**Densities calculated for crystals of space group P-3m1**

The following table summarizes the densities of 15 crystals of space group P-3m1, as calculated with the unnamed code at the PBE level. The values of the mean atomic mass follow from the formula of each crystal and are not computed quantities.

| crystal | density (g/cm³) | mean atomic mass (u) |
|---|---|---|
| W | 18.50 | 183.8 |
| Sn3I2 | 4.24 | 122.0 |
| Sb | 5.32 | 121.8 |
| SiSbTe2 | 6.18 | 101.3 |
| La2O | 6.04 | 97.9 |
| Sn3S2 | 5.56 | 84.0 |
| VMoSe4 | 5.68 | 77.1 |
| Mg3Te2 | 3.86 | 65.6 |
| Ca2Ge3 | 3.85 | 59.6 |
| Se3O2 | 4.97 | 53.8 |
| Mg5Se2 | 2.77 | 39.9 |
| Al3Ni2 | 4.74 | 39.7 |
| Si2S3 | 2.68 | 30.5 |
| Zn2O5 | 4.57 | 30.1 |
| SrLi6 | 1.14 | 18.5 |

A higher mean atomic mass is generally accompanied by a higher density, although the trend is not strict. Contrary to this tendency, Sn3I2 has a higher mean atomic mass than VMoSe4 (122.0 u against 77.1 u), while its density is lower (4.24 g/cm³ against 5.68 g/cm³). Since the density is the mean atomic mass divided by the volume per atom, the heavier atoms of Sn3I2 are compensated by the room they occupy. With a volume per atom of 47.8 Å³ against 22.5 Å³ for VMoSe4, Sn3I2 is therefore the less dense of the two. A further exception is found for Mg3Te2 and Al3Ni2. Although the mean atomic mass of Mg3Te2 is higher (65.6 u against 39.7 u), its density is lower (3.86 g/cm³ against 4.74 g/cm³). Despite its heavier atoms, Mg3Te2 is less dense than Al3Ni2 because its atoms take up more room, with a volume per atom of 28.3 Å³ against 13.9 Å³. As the density is the mean atomic mass divided by the volume per atom, this fully accounts for the result. The density ranges from 1.14 g/cm³ for SrLi6 to 18.50 g/cm³ for W.